## Results for crystals of two elements: maximum atomic spin moments

We calculated the maximum atomic spin moments of 14 crystals of two elements with rSCAN as implemented in VASP 6.6.1, and the values are collected in the table. All crystal structures had been relaxed with r2SCAN before these calculations. The mean atomic mass was not calculated but followed directly from the formula of each crystal.

| crystal | structure | mean atomic mass (u) | max. spin moment of an atom (μB) |
|---|---|---|---|
| MnPt | P4/mmm | 125 | 4.0 |
| MnIr | P4/mmm | 124 | 3.4 |
| MnPd | P4/mmm | 81 | 4.1 |
| CoRu | NiAs type | 80 | 1.8 |
| Ni7Sb | Fm-3m | 67 | 0.9 |
| VCu8 | I4/mmm | 62 | 2.1 |
| CoCu | NiAs type | 61 | 1.9 |
| CoNi | NiAs type | 59 | 1.9 |
| MnNi3 | Cu3Au type | 58 | 3.6 |
| MnNi | P4/mmm | 57 | 3.7 |
| Fe2Ni | CdI2 type | 57 | 2.9 |
| Fe3C | Pnma | 45 | 2.5 |
| MnP | NiAs type | 43 | 3.0 |
| CrO2 | P4_2/mnm | 28 | 2.3 |

The data gave no indication that the mean atomic mass and the maximum atomic spin moment were related. A mean maximum atomic spin moment of 3.6 μB was found for the 6 crystals that contain manganese, against 2.0 μB for the others.